## Mean nearest-neighbour distance and formation energy of crystals of space group C2 that contain tellurium

The following table gives mean nearest-neighbour distance and formation energy for 10 crystals of space group C2 that contain tellurium, as calculated by MACE at the MACE-MPA-0 level. The mean atomic mass listed for each crystal follows directly from its formula. These calculations do not show whether all of these crystals can be made. Some exist only on paper.

```
crystal      mean nearest-neighbour distance (Å)  mean atomic mass (u)  formation energy (eV/atom)
Li2Ga2TeS3                                 2.389                  47.1                      -0.908
Ga2Cu2TeS3                                 2.359                  61.3                      -0.471
Ge6Te3Se2S                                 2.686                  84.0                      -0.147
Ga2Ag2TeSe3                                2.543                  90.0                      -0.423
MgZn4CdTe6                                 2.711                  97.0                      -0.555
In2Ag2TeSe3                                2.681                 101.2                      -0.407
RbK3Pd6Te8                                 2.911                 103.4                      -0.634
Rb3KPd6Te8                                 2.920                 108.6                      -0.639
CsVAs2Te7                                  2.750                 111.5                      -0.191
CsCrAs2Te7                                 2.763                 111.6                      -0.157
```

Mean nearest-neighbour distance: maximum 2.920 Å for Rb3KPd6Te8, minimum 2.359 Å for Ga2Cu2TeS3. The data show a general tendency for mean atomic mass to increase as mean nearest-neighbour distance increases. The tendency does not hold for RbK3Pd6Te8 compared with CsVAs2Te7. Although RbK3Pd6Te8 has the larger mean nearest-neighbour distance (2.911 Å, against 2.750 Å for CsVAs2Te7), its mean atomic mass of 103.4 u is lower than the 111.5 u of CsVAs2Te7. Another case: Rb3KPd6Te8 has a larger mean nearest-neighbour distance than CsCrAs2Te7 (2.920 Å vs. 2.763 Å), while the mean atomic mass of Rb3KPd6Te8 (108.6 u) is lower than that of CsCrAs2Te7 (111.6 u).